The workflow computed electronic permittivity and birefringence for 10 crystals of four elements. It used LDA as the method and VASP as the program. The results are collected in the following table. Unlike the other values, the mean atomic mass requires no calculation. The formula determines it. Calculations of this kind do not establish that a crystal can be made. Some of the crystals here exist only on paper.

| crystal | structure | electronic relative permittivity | birefringence, extraordinary less ordinary index | mean atomic mass (u) |
|---|---|---|---|---|
| TaAlGe2O8 | I-4m2 | 4.5 | 0.173 | 40.10 |
| Sr2TiSnO6 | I4/m | 4.9 | 0.020 | 43.78 |
| TiSnPb2O6 | I4/m | 7.1 | 0.011 | 67.70 |
| Ba2ScTaO6 | Fm-3m | 5.0 | 0.000 | 59.66 |
| Ba4Zr3HfO12 | Im-3m | 4.9 | 0.000 | 59.67 |
| CsKH2F4 | I422 | 2.1 | -0.009 | 31.25 |
| Al2GaInN4 | I-4 | 5.5 | -0.017 | 36.82 |
| AlGa2InO6 | R3 | 4.1 | -0.029 | 37.72 |
| SnPbBi2O6 | R3 | 6.8 | -0.104 | 83.99 |
| La2YAlO6 | R-3 | 4.8 | -0.107 | 48.97 |

The electronic permittivity is highest for TiSnPb2O6 (7.1) and lowest for CsKH2F4 (2.1). The mean atomic mass and the electronic permittivity mostly rise together. Where the mean atomic mass is higher, the electronic permittivity is usually higher too. La2YAlO6 and Al2GaInN4 are an example of an exception. Although the mean atomic mass of La2YAlO6 is higher, at 48.97 u against 36.82 u, its electronic permittivity is lower, at 4.8 against 5.5. The 3 crystals that contain tin have a mean electronic permittivity of 6.3. The other crystals have a mean electronic permittivity of 4.4.